### Crystals that contain silicon and their calculated minimum optical phonon frequency, maximum zone-centre phonon frequency without LO shift, mean nearest-neighbour distance and density

The following table covers 6 crystals that contain silicon. Their minimum optical phonon frequency, maximum zone-centre phonon frequency without LO shift, mean nearest-neighbour distance and density are not measured values but results of MACE-MPA-0 calculations that I carried out with MACE.

```
crystal    structure  min. optical phonon at Γ (cm⁻¹)  max. phonon at Γ, no LO shift (cm⁻¹)  mean nearest-neighbour distance (Å)  density (g/cm³)
CoAuSi2       Pmn2_1                               46                                355.50                                2.354              9.2
RhSi           P2_13                              104                                327.56                                2.512              8.3
CoPdSi2       Pmc2_1                               96                                359.33                                2.302              7.0
HfSi2C3         P3m1                              -34                                764.60                                1.948              6.0
Si2CN4        P2_1/m                             -290                                946.31                                1.585              3.2
Si3Sn2O10       Imm2                              -35                               1038.01                                1.696              2.0
```

Among these crystals, the maximum zone-centre phonon frequency without LO shift reaches its maximum of 1038.01 cm⁻¹ for Si3Sn2O10 and its minimum of 327.56 cm⁻¹ for RhSi. As a tendency, the mean nearest-neighbour distance and the maximum zone-centre phonon frequency without LO shift run in opposite directions: the crystals whose mean nearest-neighbour distance is larger mostly have a maximum zone-centre phonon frequency without LO shift that is lower. Si3Sn2O10 does not fit this tendency: its mean nearest-neighbour distance is larger than that of Si2CN4 (1.696 Å against 1.585 Å), yet its maximum zone-centre phonon frequency without LO shift is higher (1038.01 cm⁻¹ against 946.31 cm⁻¹). Where the table gives a phonon frequency with a minus sign, the frequency is in fact imaginary. Such a mode means that the crystal is not stable in the form I computed.